## Properties of crystals that contain calcium: band gap and volume per atom

This table contains band gap and volume per atom of 8 crystals that contain calcium, computed at the r2SCAN+D3(BJ) level with the unnamed code. Unlike the other columns, the mean atomic mass follows from the formula alone.

| crystal | mean atomic mass (u) | band gap (eV) | volume per atom (Å³) |
|---|---|---|---|
| CaGaN (P4/nmm) | 41.27 | 0.00 | 15.587 |
| CaHfBr6 (Pmma) | 87.25 | 1.46 | 27.188 |
| CaClF (P4/nmm) | 31.51 | 6.28 | 16.822 |
| CaCuAuSn2 (P2/c) | 107.60 | 0.00 | 22.379 |
| Ca3Ag3As2P (P-6) | 69.41 | 0.00 | 20.380 |
| CaCuAuSn2 (P2/m) | 107.60 | 0.00 | 22.404 |
| Ca6GaN5 (P6_3/mcm) | 31.69 | 1.06 | 17.032 |
| Sr2CaMoO6 (I4/m) | 40.73 | 2.71 | 13.612 |

In general, the band gap is smaller where the mean atomic mass is higher. An exception is seen for CaHfBr6 and CaGaN: CaHfBr6 has the higher mean atomic mass of the two (87.25 u against 41.27 u), yet its band gap is larger (1.46 eV against 0.00 eV). Values of band gap of 0.00 eV for CaGaN and 2.71 eV for Sr2CaMoO6 are found, despite nearly equal values of mean atomic mass of 41.27 u and 40.73 u.